## Calculated values of formation energy, density and mean nearest-neighbour distance for crystals that contain nickel

The formation energy, density and mean nearest-neighbour distance of 15 crystals that contain nickel were computed at the PBE level with GPAW 26.7.0. The table below gives the results. The mean atomic mass column followed directly from each formula and was not calculated.

```
crystal	structure	mean atomic mass (u)	formation energy (eV/atom)	density (g/cm³)	mean nearest-neighbour distance (Å)
TiNiSi	Pnma	44.88	-0.85	5.63	2.4020
Hf2TaNiSi4	Pm	88.62	-0.50	9.38	2.4760
Ni3PdSi4	Pm	49.35	-0.49	6.31	2.3234
Co2NiPtSi8	P2/m	49.69	-0.43	5.95	2.3325
Ni3PtGe4	Pm	82.71	-0.35	9.45	2.3930
Ni2RuSi6	P-3m1	43.00	-0.34	5.08	2.3746
NbNi2Ge	Pmmn	70.73	-0.33	8.65	2.5028
Ni8SiGe3	P-6m2	59.63	-0.32	8.45	2.3765
NiPdGe	P3m1	79.25	-0.30	9.24	2.4291
ZnNi	CsCl type	62.04	-0.24	8.54	2.5022
ZnNiCuPd	F-43m	73.51	-0.21	9.43	2.5620
In2NiPdSn4	P-3m1	108.70	-0.19	7.57	2.7333
InNiCuSb	P2_1	89.70	-0.06	8.29	2.5894
NiAs	rock salt	66.81	-0.02	7.46	2.4590
NiPtRu2	Cmmm	113.98	0.15	13.87	2.6485
```

Where the mean nearest-neighbour distance was larger, the formation energy was usually higher too. Hf2TaNiSi4 (mean nearest-neighbour distance 2.4760 Å, formation energy -0.50 eV/atom) and Ni8SiGe3 (mean nearest-neighbour distance 2.3765 Å, formation energy -0.32 eV/atom) did not fit: the crystal with the larger mean nearest-neighbour distance had the lower formation energy. NiPtRu2 had the highest formation energy, at 0.15 eV/atom, and TiNiSi the lowest, at -0.85 eV/atom.